Below are the density of states near the Fermi level, net spin moment per atom and degree of spin polarisation near the Fermi level of 13 crystals that contain manganese. They come from PBE calculations in SIESTA 5.4.2.

```json
[
  {"crystal": "MnNi3Pt3Ru (P4mm)", "DOS within 0.2 eV of the Fermi level (states/eV per atom)": 1.18, "net moment per atom (μB)": 0.978, "degree of spin polarisation (%)": 15.27},
  {"crystal": "MnCoPdPt (Pmm2)", "DOS within 0.2 eV of the Fermi level (states/eV per atom)": 0.80, "net moment per atom (μB)": 1.598, "degree of spin polarisation (%)": 53.06},
  {"crystal": "Mn2AlW (Heusler)", "DOS within 0.2 eV of the Fermi level (states/eV per atom)": 0.71, "net moment per atom (μB)": 0.247, "degree of spin polarisation (%)": 80.84},
  {"crystal": "MnNiGe (P6_3/mmc)", "DOS within 0.2 eV of the Fermi level (states/eV per atom)": 0.71, "net moment per atom (μB)": 1.035, "degree of spin polarisation (%)": 22.74},
  {"crystal": "Ta2MnFe (P4/mmm)", "DOS within 0.2 eV of the Fermi level (states/eV per atom)": 0.65, "net moment per atom (μB)": 0.207, "degree of spin polarisation (%)": 58.81},
  {"crystal": "MnSi (P2_13)", "DOS within 0.2 eV of the Fermi level (states/eV per atom)": 0.61, "net moment per atom (μB)": 0.498, "degree of spin polarisation (%)": 52.12},
  {"crystal": "MnCoSb (half-Heusler)", "DOS within 0.2 eV of the Fermi level (states/eV per atom)": 0.60, "net moment per atom (μB)": 1.016, "degree of spin polarisation (%)": 82.95},
  {"crystal": "LiMnAs (P4/nmm)", "DOS within 0.2 eV of the Fermi level (states/eV per atom)": 0.52, "net moment per atom (μB)": 0.578, "degree of spin polarisation (%)": 0.36},
  {"crystal": "Mn2Pt3Ir3B2 (P4mm)", "DOS within 0.2 eV of the Fermi level (states/eV per atom)": 0.48, "net moment per atom (μB)": 0.979, "degree of spin polarisation (%)": 28.42},
  {"crystal": "MnB (Pnma)", "DOS within 0.2 eV of the Fermi level (states/eV per atom)": 0.43, "net moment per atom (μB)": 0.948, "degree of spin polarisation (%)": 24.22},
  {"crystal": "VMnB4 (Pmmm)", "DOS within 0.2 eV of the Fermi level (states/eV per atom)": 0.43, "net moment per atom (μB)": 0.301, "degree of spin polarisation (%)": 8.65},
  {"crystal": "Mn2PdPt (Pmmm)", "DOS within 0.2 eV of the Fermi level (states/eV per atom)": 0.36, "net moment per atom (μB)": 2.225, "degree of spin polarisation (%)": 26.30},
  {"crystal": "MnCrB8 (C2/m)", "DOS within 0.2 eV of the Fermi level (states/eV per atom)": 0.16, "net moment per atom (μB)": 0.059, "degree of spin polarisation (%)": 28.74}
]
```

The density of states near the Fermi level is highest for MnNi3Pt3Ru, at 1.18 states/eV per atom, and lowest for MnCrB8, at 0.16 states/eV per atom. In this table, density of states near the Fermi level and degree of spin polarisation near the Fermi level show no clear relation. On average, the density of states near the Fermi level is 0.38 states/eV per atom for the 4 crystals that contain boron. For the rest, it is 0.68 states/eV per atom.